Calculations with PBEsol in VASP yield the minimum direct gap, formation energy and density of 11 crystals of space group C2, which the table collects.

| crystal | minimum direct gap (eV) | formation energy (eV/atom) | density (g/cm³) |
|---|---|---|---|
| HfMoO5 | 1.950 | -2.646 | 6.921 |
| Ga2Cu2SeS3 | 0.662 | -0.573 | 4.816 |
| AlInCdTe2S2 | 1.098 | -0.552 | 4.767 |
| MgZnAs2O7 | 2.717 | -1.650 | 4.497 |
| Zn4SiSn3P8 | 1.154 | -0.202 | 4.338 |
| Sc3InB2N6 | 0.955 | -0.849 | 3.959 |
| Al3InAs2P2 | 1.502 | -0.423 | 3.716 |
| Sc2B3N5 | 1.724 | -1.309 | 3.692 |
| HfSi2GeO8 | 4.539 | -2.671 | 3.493 |
| Hf2SiGeO8 | 4.684 | -2.816 | 3.408 |
| Al5As2P3 | 1.755 | -0.516 | 2.930 |

As a tendency, the formation energy is lower in those crystals whose minimum direct gap is larger. The tendency does not hold for Zn4SiSn3P8 and Ga2Cu2SeS3. Although Zn4SiSn3P8 has a larger minimum direct gap (1.154 eV, compared with 0.662 eV), its formation energy is higher: -0.202 eV/atom against -0.573 eV/atom. Averaged over the 3 crystals that contain hafnium, the formation energy is -2.711 eV/atom. Over the remaining crystals it is -0.759 eV/atom. No crystal here exceeds Zn4SiSn3P8 in formation energy, and none falls below Hf2SiGeO8.